Calculated here with PBE+D3 in SIESTA 5.4.2: minimum direct gap and bulk modulus of 8 crystals of space group R3m, one row per crystal.

| crystal | minimum direct gap (eV) | bulk modulus (GPa) |
|---|---|---|
| Mg2PI | 1.2 | 27.3 |
| Mg2PBr | 0.5 | 30.1 |
| NaAgBrCl | 2.6 | 30.3 |
| Mg2PCl | 0.3 | 33.1 |
| BiSbTe2Se | 0.2 | 42.6 |
| Mg2SeS | 2.8 | 53.2 |
| Cd2SeS | 0.8 | 57.0 |
| MgZnSe2 | 1.8 | 57.0 |

Looking down the minimum direct gap column, the values run from 0.2 eV for BiSbTe2Se to 2.8 eV for Mg2SeS. Across these crystals, minimum direct gap and bulk modulus do not follow each other in any evident way. Those that contain phosphorus, 3 in number, average a minimum direct gap of 0.7 eV. For the other crystals the mean is 1.6 eV.